**Films with (010) faces, with calculated mean nearest-neighbour distance, ionisation energy and minimum direct gap**

This table gives the mean nearest-neighbour distance, ionisation energy and minimum direct gap of 10 films with (010) faces. The values come from PBEsol calculations run in Quantum ESPRESSO 7.5.

| crystal | crystal structure | film | mean nearest-neighbour distance (Å) | ionisation energy (eV) | minimum direct gap (eV) |
|---|---|---|---|---|---|
| V2O5(010) | Pmmn | 5.8 Å | 1.69 | 6.69 | 1.93 |
| Li2AlGaO4(010) | C2/m | 4.3 Å | 1.87 | 5.37 | 2.05 |
| Hf3SiO8(010) | Cmmm | 9.9 Å | 1.87 | 7.13 | 2.19 |
| YVPb2O6(010) | Amm2 | 6.2 Å | 1.94 | 5.10 | 2.52 |
| MgSnO2(010) | P2_1/m | 5.3 Å | 2.01 | 4.51 | 1.46 |
| HfO2(010) | P2_1/c | 10.4 Å | 2.02 | 3.64 | 1.78 |
| CaZnF4(010) | Cmmm | 7.1 Å | 2.06 | 8.09 | 4.81 |
| ScAlInN3(010) | Imm2 | 4.5 Å | 2.11 | 4.38 | 1.36 |
| ZnBeHgTe3(010) | Cm | 4.3 Å | 2.46 | 5.30 | 1.86 |
| ZnCd3Se4(010) | Cm | 4.2 Å | 2.47 | 5.92 | 2.25 |

The minimum direct gap mostly rises with the ionisation energy. Crystals with a higher ionisation energy usually show a larger minimum direct gap. V2O5(010) and YVPb2O6(010) form an exception. The ionisation energy of V2O5(010) is 6.69 eV, against 5.10 eV for YVPb2O6(010). The minimum direct gap of V2O5(010) is 1.93 eV, which is smaller than the 2.52 eV of YVPb2O6(010). The mean ionisation energy is 6.44 eV for the 3 crystals that contain zinc. It is 5.26 eV for the remaining crystals. The ionisation energy ranges from 3.64 eV for HfO2(010) to 8.09 eV for CaZnF4(010).